We computed the Fermi velocity and longitudinal speed of sound of 9 crystals of space group R-3m with r2SCAN in the unnamed code. The values are listed below.

| crystal | mean Fermi velocity (×10⁵ m/s) | longitudinal speed of sound (km/s) |
|---|---|---|
| HfNbB2 | 6.874 | 6.3 |
| AlPd | 10.115 | 5.6 |
| TiTaSi2 | 4.391 | 5.4 |
| TiTaGe2 | 4.251 | 5.0 |
| SiSn | 4.486 | 4.6 |
| TaPd | 4.928 | 4.5 |
| In2AsP | 6.828 | 4.4 |
| Lu2C | 2.270 | 3.8 |
| ScInTe2 | 2.449 | 3.4 |

- Looking down the table, one sees that the longitudinal speed of sound mostly follows the Fermi velocity: crystals with a higher Fermi velocity usually have a higher longitudinal speed of sound.
- In2AsP is an exception to this trend: its Fermi velocity is higher than that of TiTaSi2 (6.828 ×10⁵ m/s against 4.391 ×10⁵ m/s), yet its longitudinal speed of sound is lower (4.4 km/s against 5.4 km/s).
- Of all entries, HfNbB2 shows the highest longitudinal speed of sound, at 6.3 km/s, while ScInTe2 shows the lowest longitudinal speed of sound, at 3.4 km/s.